### Reading a table of crystals that contain osmium: Grüneisen parameter, entropy at 298 K and longitudinal speed of sound

The Grüneisen parameter, entropy at 298 K and longitudinal speed of sound of 10 crystals that contain osmium appear in the table that follows. They come from calculations with PBEsol, carried out in VASP.

| crystal | structure | Grüneisen parameter at 300 K | entropy at 298 K (J/(K·mol of atoms)) | longitudinal speed of sound (km/s) |
|---|---|---|---|---|
| Al8RuOs3 | Immm | 1.686 | 23 | 6.61 |
| AlOs | CsCl type | 1.976 | 28 | 5.65 |
| OsTe2 | Pa-3 | 1.524 | 33 | 4.94 |
| ZrOs | CsCl type | 1.678 | 33 | 5.24 |
| Al2CoOs | P4/mmm | 1.761 | 25 | 6.18 |
| TiOs | CsCl type | 1.720 | 27 | 5.78 |
| Ru3OsSi4 | Im-3m | 2.216 | 24 | 6.69 |
| LuOs2Si2 | I4/mmm | 1.556 | 30 | 4.92 |
| RuOsSi2 | P4/mmm | 2.248 | 25 | 6.38 |
| Al4Ru3Os | Im-3m | 1.878 | 26 | 6.41 |

The entropy at 298 K and the longitudinal speed of sound broadly move in opposite directions: the crystals with a higher entropy at 298 K are, for the most part, those with a lower longitudinal speed of sound. Compare ZrOs with LuOs2Si2: ZrOs has the higher entropy at 298 K, 33 J/(K·mol of atoms) as against 30 J/(K·mol of atoms), and yet its longitudinal speed of sound (5.24 km/s) is higher than that of LuOs2Si2 (4.92 km/s). Averaged over the 4 crystals that contain ruthenium, the longitudinal speed of sound comes to 6.52 km/s, compared with 5.45 km/s for the rest. The longitudinal speed of sound is highest for Ru3OsSi4 (6.69 km/s) and lowest for LuOs2Si2 (4.92 km/s).